This table summarizes calculated values of change in volume per atom and distance to the site's neighbours for 12 point defects in crystals that contain tin. Each value comes from PET-MAD-S 1.6, as implemented in UPET.

| crystal | crystal structure | defect | change in volume (%) | mean distance to neighbours (Å) |
|---|---|---|---|---|
| KInSn | half-Heusler | Ge-doped, cell of 24 atoms | -1.1 | 3.16 |
| AgAu2Sn | P-6m2 | Bi-doped, cell of 32 atoms | 0.6 | 2.92 |
| CuAu2Sn3 | P6_3/mcm | 25% Ag | 1.8 | 2.81 |
| SiSn2 | Imma | Al-doped, cell of 30 atoms | -1.3 | 2.65 |
| GeSn | R-3m | 12.5% P | -0.2 | 2.62 |
| SiSn | R-3m | 12.5% Al | -3.3 | 2.56 |
| Cu2SnS3 | Cc | 25% Zn | 3.8 | 2.36 |
| Ge2Sn2C | Cm | 12.5% In | -0.1 | 2.29 |
| Si3Ge2SnC2 | P3m1 | Sb-doped, cell of 32 atoms | 0.3 | 2.20 |
| ZnSnTeC | I2_12_12_1 | 25% Sb, −1% biaxial strain in the (001) plane | 0.5 | 2.19 |
| SiSnC2 | P3m1 | Sb-doped, cell of 32 atoms | -0.4 | 2.09 |
| Si4SnC5 | P3m1 | Nb-doped, cell of 40 atoms | -0.9 | 2.03 |

Within this table, the distance to the site's neighbours and the change in volume per atom show no clear relation to each other. At one end of the range stands Cu2SnS3 with 25% Zn, with a change in volume per atom of 3.8 %, and at the other SiSn with 12.5% Al, with -3.3 %. If we separate the 5 crystals that contain silicon from the rest, their mean change in volume per atom is -1.1 %, against 0.8 % for the others.